The lattice parameter a, minimum optical phonon frequency, formation energy and maximum zone-centre phonon frequency without LO shift in this table come from SevenNet-l3i5 calculations in SevenNet 0.13.0 and cover 6 crystals of space group P4mm that contain silver.

| crystal | a (Å) | min. optical phonon at Γ (cm⁻¹) | formation energy (eV/atom) | max. phonon at Γ, no LO shift (cm⁻¹) |
|---|---|---|---|---|
| InAg9SnSb | 4.275 | 28 | -0.0043 | 125.51 |
| Fe2Ag3Pd3 | 4.017 | 59 | 0.1030 | 205.44 |
| CuAgIrRu | 2.752 | 77 | 0.1583 | 241.37 |
| Fe2Ni3Ag3 | 3.877 | -35 | 0.1682 | 286.64 |
| AlCoAgPt | 2.885 | 75 | -0.1457 | 318.08 |
| AlAgPtIr | 2.850 | 65 | -0.2816 | 380.58 |

As a rule, the larger the lattice parameter a, the lower the minimum optical phonon frequency, although the trend is not strict. One exception is InAg9SnSb: its lattice parameter a is larger than that of Fe2Ni3Ag3 (4.275 Å against 3.877 Å), yet its minimum optical phonon frequency is higher (28 cm⁻¹ against -35 cm⁻¹). The largest lattice parameter a in the table belongs to InAg9SnSb (4.275 Å), the smallest to CuAgIrRu (2.752 Å).

If you see a negative frequency in this table, read it as imaginary. It tells us that the structure is not stable in the form I computed.